Calculated values of defect formation energy and maximum shift of a host atom are given for 8 point defects in crystals that contain iodine. All calculations were carried out in Quantum ESPRESSO 7.5 at the PBEsol level.

| crystal | crystal structure | defect | defect formation energy (eV) | max. shift of a host atom (Å) |
|---|---|---|---|---|
| Ca2MgCdI2N2 | Cmm2 | Mg-on-Cd antisite, cell of 32 atoms | -1.28 | 0.17 |
| CsGeIBr2 | Amm2 | Br interstitial, cell of 31 atoms | -0.29 | 1.63 |
| KI | rock salt | O interstitial, cell of 33 atoms | 0.41 | 0.69 |
| LaIO | P4/nmm | Li interstitial, cell of 25 atoms | 0.85 | 0.07 |
| InCuPI | I2_12_12_1 | P vacancy, cell of 31 atoms | 1.21 | 1.09 |
| NaI | rock salt | H interstitial, cell of 33 atoms | 2.13 | 0.10 |
| CuI | wurtzite | I interstitial, cell of 37 atoms | 2.17 | 2.64 |
| Ca3PI3 | I4_132 | P vacancy, cell of 27 atoms | 4.11 | 0.09 |

Of the crystals listed, the P vacancy in Ca3PI3 has the highest defect formation energy, 4.11 eV, and the Mg-on-Cd antisite in Ca2MgCdI2N2 has the lowest defect formation energy, -1.28 eV. When the maximum shift of a host atom is compared with the defect formation energy across the table, no systematic trend emerges. The H interstitial in NaI and the I interstitial in CuI have nearly the same defect formation energy (2.13 eV and 2.17 eV) but clearly different maximum shifts of a host atom (0.10 Å and 2.64 Å).